### Calculated maximum gap near the Fermi level and defect formation energy of hydrogen interstitials in crystals that contain selenium

For 6 hydrogen interstitials in crystals that contain selenium, we collect here the maximum gap near the Fermi level and defect formation energy as obtained from r2SCAN calculations carried out in GPAW 26.7.0.

| crystal | crystal structure | defect | max. gap near the Fermi level (eV) | defect formation energy (eV) |
|---|---|---|---|---|
| ZnBeSe2 | R3m | H interstitial, cell of 29 atoms | 1.716 | 2.2 |
| ReSeS | F-43m | H interstitial, cell of 25 atoms | 0.469 | 1.3 |
| Al2GaInSe6 | R3 | H interstitial, cell of 31 atoms | 0.758 | 1.4 |
| ZnCd3Se4 | P-43m | H interstitial, cell of 33 atoms | 1.143 | 2.1 |
| Ge4SnTe3Se2 | Cm | H interstitial, cell of 31 atoms | 0.335 | 1.5 |
| MgZnSe2 | R-3m | H interstitial, cell of 29 atoms | 0.950 | 1.5 |

Crystals with a larger maximum gap near the Fermi level tend to have a higher defect formation energy as well. Among the departures from this tendency is the H interstitial in Al2GaInSe6. Its maximum gap near the Fermi level of 0.758 eV exceeds the 0.335 eV of the H interstitial in Ge4SnTe3Se2, whereas its defect formation energy (1.4 eV) is lower than the 1.5 eV found for the H interstitial in Ge4SnTe3Se2. The 3 crystals that contain zinc have a mean defect formation energy of 1.9 eV, compared with 1.4 eV for the rest.

These energies describe neutral defects and are referred to the pure elements as the source and sink of atoms.